**Results for crystals of space group P3m1: minimum direct gaps**

Below you will find minimum direct gaps of 19 crystals of space group P3m1. The numbers come from LDA calculations run in Quantum ESPRESSO. All structures used here come from an earlier relaxation with PBE. The average atomic mass needs no calculation of this kind, since the formula fixes it.

```
crystal    mean atomic mass (u)  minimum direct gap (eV)
Cd5PbSe6                 103.59                     0.57
ZnCdSe2                   83.93                     0.34
ZnPb2S3                   95.99                     1.48
GaAlAs2                   61.64                     0.44
MgSnO2                    43.75                     1.03
AlIn2AsP2                 65.58                     0.58
Ba2SO                     80.68                     2.49
ZnCdTe2                  108.25                     0.39
CdSnSe2                   97.27                     1.20
MgBeO2                    16.33                     4.43
Al3In2BN6                 33.79                     0.26
GaInN2                    53.14                     0.19
ZnS                       48.72                     1.76
Al2GaInN4                 36.82                     1.22
Mg3CdO4                   31.17                     1.12
LiGaO2                    27.17                     0.67
CdPbS2                    95.93                     1.66
Cu2BrCl                   60.61                     0.27
ZrSiC2                    35.83                     0.95
```

We could not find any clear link between mean atomic mass and minimum direct gap in these results. If we split the table, the 3 crystals that contain magnesium come to 2.19 eV on average for minimum direct gap, and the remaining ones to 0.90 eV.

These results say nothing about whether each crystal can be made. A few of them exist only on paper.